In this exercise we work with 14 crystals of two elements, whose bulk modulus, shear modulus and heat capacity at 300 K were computed at the PBEsol level in VASP. The mean atomic mass is not a calculated result: it follows directly from the formula.

```
crystal    structure  bulk modulus (GPa)  shear modulus (GPa)  isobaric heat capacity at 300 K (J/(K·mol of atoms))  mean atomic mass (u)
AgRu3         P4/mmm                 250               116.36                                                 25.18                   103
Si7Ge           P3m1                  91                59.45                                                 20.41                    34
Rb3As       P6_3/mmc                  12                 4.94                                                 26.00                    83
Al2O3           C2/m                 193               102.64                                                 16.22                    20
InN      zinc blende                 135                52.75                                                 19.66                    64
TaPd          P4/mmm                 231                86.12                                                 24.84                   144
HgS           P6_3mc                  60                15.71                                                 23.51                   116
LiCl       rock salt                  35                23.88                                                 24.49                    21
GaRu       CsCl type                 228               103.03                                                 24.62                    85
W2Mo          I4/mmm                 310               146.36                                                 23.99                   155
Nb3W           Fm-3m                 216                47.59                                                 24.51                   116
V3Si           Pm-3n                 209                41.97                                                 23.24                    45
Si7Sn            R3m                  82                46.75                                                 20.73                    39
AlN              R3m                 202               120.08                                                 15.27                    20
```

Reading down the column, W2Mo has the highest shear modulus, 146.36 GPa, and Rb3As the lowest, 4.94 GPa. If the rows are compared pairwise, the one with the higher bulk modulus usually also has the higher shear modulus. TaPd runs against this trend. Its bulk modulus is higher than that of AlN (231 GPa against 202 GPa), yet its shear modulus is lower (86.12 GPa against 120.08 GPa). Another exception appears with V3Si and Si7Ge: V3Si has the higher bulk modulus (209 GPa against 91 GPa), yet its shear modulus is lower than that of Si7Ge (41.97 GPa against 59.45 GPa).